The table below lists the band gap, mean nearest-neighbour distance and density of 6 crystals of space group P4_2/mcm, calculated with PBEsol in VASP. Keep in mind that the mean atomic mass comes from the formula alone, not from the calculations.

```json
[
  {"crystal": "KSbF6", "mean atomic mass (u)": 34.4, "band gap (eV)": 5.031, "mean nearest-neighbour distance (Å)": 1.995, "density (g/cm³)": 3.4},
  {"crystal": "ScAl2BiO6", "mean atomic mass (u)": 40.4, "band gap (eV)": 2.462, "mean nearest-neighbour distance (Å)": 1.963, "density (g/cm³)": 6.7},
  {"crystal": "Sb2O3", "mean atomic mass (u)": 58.3, "band gap (eV)": 0.000, "mean nearest-neighbour distance (Å)": 2.269, "density (g/cm³)": 6.6},
  {"crystal": "Bi2O3", "mean atomic mass (u)": 93.2, "band gap (eV)": 0.000, "mean nearest-neighbour distance (Å)": 2.341, "density (g/cm³)": 9.3},
  {"crystal": "P2O3", "mean atomic mass (u)": 22.0, "band gap (eV)": 0.000, "mean nearest-neighbour distance (Å)": 2.023, "density (g/cm³)": 3.4},
  {"crystal": "As2O3", "mean atomic mass (u)": 39.6, "band gap (eV)": 0.000, "mean nearest-neighbour distance (Å)": 2.125, "density (g/cm³)": 5.3}
]
```

For P2O3 3.4 g/cm³, As2O3 5.3 g/cm³, Sb2O3 6.6 g/cm³, Bi2O3 9.3 g/cm³, where one element moves down a group, the density rises at every step. The density and the mean atomic mass broadly follow each other in this table: where one is higher, the other is mostly higher.

Against the tendency, the mean atomic mass of ScAl2BiO6 is lower than that of Sb2O3 (40.4 u against 58.3 u), even though ScAl2BiO6 has the higher density (6.7 g/cm³ against 6.6 g/cm³). A density in g/cm³ is 1.6605 times the mean atomic mass in u divided by the volume per atom in Å³.